Computed effective hole mass and effective electron mass of crystals that contain sulfur

What you see in the table are the effective hole mass and effective electron mass of 7 crystals that contain sulfur, calculated with LDA using GPAW. The crystal structures were relaxed beforehand with r2SCAN+D3(BJ), and these calculations start from those structures. Unlike the other columns, the mean atomic mass is fixed by the formula alone. Keep in mind that a calculation of this kind cannot show whether each of these crystals can actually be made. Some of them exist only on paper.

```
crystal      structure  hole mass (mₑ)  mean atomic mass (u)  electron mass (mₑ)
GaIn3Se3S         P3m1           0.139                    85                0.08
Sb2Te2S             Cm           0.357                   106                0.15
GaInS2          P6_3mc           0.292                    62                0.15
Ga3InS4           P3m1           0.363                    57                0.17
Al8Te2Se3S3         Cm           0.660                    50                0.47
W3MoTeS7            Cm           0.779                    83                0.58
MoS2          P6_3/mmc           0.729                    53                0.61
```

If you sort by effective electron mass, the effective hole mass tends to climb along with it. It is a tendency, not a strict rule. MoS2 and W3MoTeS7 go against the trend. MoS2 has the larger effective electron mass of the two (0.61 mₑ versus 0.58 mₑ), but its effective hole mass of 0.729 mₑ is smaller than the 0.779 mₑ we get for W3MoTeS7.